The table lists volume per atom and lattice parameter c for 10 crystals of space group Pm that contain silver, calculated with r2SCAN in GPAW.

| crystal | volume per atom (Å³) | c (Å) |
|---|---|---|
| Ni3Ag3Sn2 | 15.86 | 5.4767 |
| Cu3Ag2PdSn2 | 16.07 | 5.7780 |
| Cu2AgSn | 15.83 | 5.9019 |
| In3Ag3Bi2 | 24.73 | 7.8994 |
| AlAg | 16.48 | 8.0133 |
| In3Ag3BiSb | 24.60 | 7.7469 |
| InCu3Ag2Sn2 | 18.00 | 6.4643 |
| In3Ag3SnSb | 23.82 | 7.4202 |
| InCuAg4Sn2 | 19.49 | 5.8757 |
| InCu2Ag | 15.47 | 5.7202 |

No crystal here exceeds the lattice parameter c of AlAg, which is 8.0133 Å, and none falls below that of Ni3Ag3Sn2, which is 5.4767 Å. Crystals with a larger lattice parameter c mostly have a larger volume per atom as well.

Compare AlAg with In3Ag3SnSb. With 8.0133 Å, AlAg has a larger lattice parameter c than In3Ag3SnSb (7.4202 Å), and still its volume per atom of 16.48 Å³ is smaller than that of In3Ag3SnSb, which is 23.82 Å³. We find a further exception in Cu2AgSn and Cu3Ag2PdSn2. Here Cu2AgSn has the larger lattice parameter c, 5.9019 Å versus 5.7780 Å, while its volume per atom of 15.83 Å³ is smaller than the value of 16.07 Å³ for Cu3Ag2PdSn2. Averaged over the 5 crystals that contain copper, the lattice parameter c is 5.9480 Å, against 7.3113 Å for the rest.